This table covers 8 crystals of space group P2/m that contain selenium. Their band gaps were calculated in VASP 6.6.1 at the HSE06 level. The structures had been relaxed beforehand with PBE+D3(BJ). The mean atomic mass column is taken from the formulas rather than computed.

<table>
<tr><th>crystal</th><th>band gap (eV)</th><th>mean atomic mass (u)</th></tr>
<tr><td>Mo2SeS3</td><td>1.237</td><td>61.18</td></tr>
<tr><td>Ga4Te3Se3</td><td>0.000</td><td>89.86</td></tr>
<tr><td>ScSbTeSe2</td><td>0.711</td><td>90.45</td></tr>
<tr><td>ZrPtSe2S2</td><td>0.946</td><td>84.73</td></tr>
<tr><td>Al4Te3Se3</td><td>0.000</td><td>72.76</td></tr>
<tr><td>Bi4Te5Se</td><td>0.551</td><td>155.29</td></tr>
<tr><td>W2SeS3</td><td>1.349</td><td>90.47</td></tr>
<tr><td>Bi8TeSe5</td><td>0.261</td><td>156.74</td></tr>
</table>

For the 3 crystals that contain sulfur, the mean band gap is 1.177 eV, compared with 0.305 eV for all other entries. Within this set, band gap and mean atomic mass appear unrelated.